**Basal-plane Drude plasma energy, maximum zone-centre phonon frequency without LO shift and basal-plane product of resistivity and mean free path of crystals that contain niobium**

The basal-plane Drude plasma energy, maximum zone-centre phonon frequency without LO shift and basal-plane product of resistivity and mean free path given below for 13 crystals that contain niobium come from calculations with PBEsol in VASP 6.6.1.

```
crystal  structure  basal-plane Drude plasma energy (eV)  max. phonon at Γ, no LO shift (cm⁻¹)  basal-plane product of resistivity and mean free path (×10⁻¹⁶ Ω m²)
Nb2AsP       P-6m2                                 1.695                                 369.5                                                               62.534
ScNbC2        R-3m                                 3.359                                 695.9                                                               26.284
TiNbAl2      I-4m2                                 3.446                                 355.1                                                               15.587
Nb2AlN        R-3m                                 3.909                                 598.1                                                               10.919
NbCo2Ru     P4/mmm                                 5.183                                 240.4                                                                6.792
HfNbB2        R-3m                                 6.121                                 626.2                                                                9.464
Nb2W3         R-3m                                 7.023                                 250.5                                                                8.433
TiNbCN      P4/mmm                                 7.361                                 610.3                                                                7.225
TiNb3       P4/mmm                                 7.426                                 237.8                                                                4.282
NbMo3         R-3m                                 7.478                                 272.0                                                                8.190
NbC      rock salt                                 7.585                                 542.2                                                                7.085
NbMo5       P4/mmm                                 7.936                                 266.0                                                                6.922
TaNb2       I4/mmm                                 8.586                                 198.3                                                                4.238
```

As a rule, though not in every case, the crystals with a larger basal-plane product of resistivity and mean free path are also those with a higher maximum zone-centre phonon frequency without LO shift. A counterexample is Nb2AsP, whose basal-plane product of resistivity and mean free path (62.534 ×10⁻¹⁶ Ω m²) is larger than that of HfNbB2 (9.464 ×10⁻¹⁶ Ω m²) but whose maximum zone-centre phonon frequency without LO shift (369.5 cm⁻¹) is lower than the value for HfNbB2 (626.2 cm⁻¹). Across the table, the maximum zone-centre phonon frequency without LO shift ranges from 198.3 cm⁻¹ for TaNb2 to 695.9 cm⁻¹ for ScNbC2. Taken as a group, the 3 crystals that contain carbon average 616.1 cm⁻¹ in maximum zone-centre phonon frequency without LO shift, against 341.4 cm⁻¹ for all other entries.